For 8 crystals that contain cobalt, this entry gives densities of states near the Fermi level as obtained from RPBE calculations in SIESTA. The crystal structures had been relaxed with PBE before these calculations. The mean atomic mass is not a calculated result. It follows from the chemical formula.

\begin{tabular}{lrrr}
\hline
crystal & structure & mean atomic mass (u) & DOS within 0.2 eV of the Fermi level (states/eV per atom) \\
\hline
Co3PtSi3Ge & R3 & 66 & 0.46 \\
TaCoMo & P3m1 & 112 & 1.02 \\
CoAg & WC type & 83 & 0.99 \\
Co3Mo & P6\_3/mmc & 68 & 0.73 \\
CoNiMoSi6 & I4mm & 42 & 0.34 \\
NbCo2Ni & Pmm2 & 67 & 0.88 \\
CoPt & P4/mmm & 127 & 1.14 \\
CoGe & C2/m & 66 & 0.58 \\
\hline
\end{tabular}

In most cases, a crystal whose density of states near the Fermi level is higher also has a higher mean atomic mass. Against the trend, NbCo2Ni combines a higher density of states near the Fermi level than Co3Mo (0.88 states/eV per atom versus 0.73 states/eV per atom) with a lower mean atomic mass (67 u versus 68 u). In this set the density of states near the Fermi level is highest for CoPt (1.14 states/eV per atom) and lowest for CoNiMoSi6 (0.34 states/eV per atom).